Using Quantum ESPRESSO with AM05, the volume per atom, band gap and Fermi velocity were calculated for 6 crystals of space group I4/mmm, and the table below gives the values.

| crystal | volume per atom (Å³) | band gap (eV) | mean Fermi velocity (×10⁵ m/s) |
|---|---|---|---|
| Sn | 26.148 | 0.0 | 15.104 |
| In | 25.591 | 0.0 | 15.323 |
| Au | 17.087 | 0.0 | 13.787 |
| Pd | 14.668 | 0.0 | 4.251 |
| Co | 10.483 | 0.0 | 3.366 |
| Ni | 10.417 | 0.0 | 3.105 |

The volume per atom spans from 10.417 Å³ for Ni up to 26.148 Å³ for Sn. A tendency can be seen for the Fermi velocity to be higher in crystals whose volume per atom is larger. For Sn and In the tendency does not hold. With 26.148 Å³, the volume per atom of Sn is larger than the 25.591 Å³ of In, yet its Fermi velocity, 15.104 ×10⁵ m/s, is lower than 15.323 ×10⁵ m/s.

Compared with measurement, band gaps from AM05 are usually too small.